## Volume per atom and formation energy for a set of crystals of space group P3m1

Below are 10 crystals of space group P3m1 with their volume per atom and formation energy. The values come from LDA calculations run in SIESTA 5.4.2. The mean atomic mass comes from the formula alone, not from the calculations.

```
crystal,volume per atom (Å³),mean atomic mass (u),formation energy (eV/atom)
NbWTe2S2,21.049,99.34,-0.6682
Zr2HfVTe8,26.949,119.39,-0.7226
Cd4Te2SeS,29.583,101.98,-0.4203
AlGa5As6,22.497,68.76,-0.3564
Hf2SeS3,21.237,88.69,-1.7082
GePb3C2,22.469,119.71,1.2429
Ge6SnC,20.951,70.81,0.2843
HfNb2CN2,10.891,67.39,-1.5256
ZrTaTeS3,20.492,82.66,-1.2771
VSnSeS3,19.459,57.47,-0.7169
```

Among these crystals, Cd4Te2SeS has the largest volume per atom (29.583 Å³) and HfNb2CN2 the smallest volume per atom (10.891 Å³). As a rule here, the mean atomic mass is higher in crystals whose volume per atom is larger. Not every crystal fits. AlGa5As6 has the larger volume per atom (22.497 Å³, against 21.049 Å³ for NbWTe2S2) but the lower mean atomic mass (68.76 u, against 99.34 u). The volume per atom of NbWTe2S2 is 21.049 Å³, close to the 20.951 Å³ of Ge6SnC. The mean atomic mass, however, is 99.34 u for NbWTe2S2 and 70.81 u for Ge6SnC. Of the crystals listed, 3 contain carbon. Their mean volume per atom is 18.104 Å³, while the remaining crystals average 23.038 Å³. Whether all of these crystals can be made is not answered by such calculations. Some exist only on paper.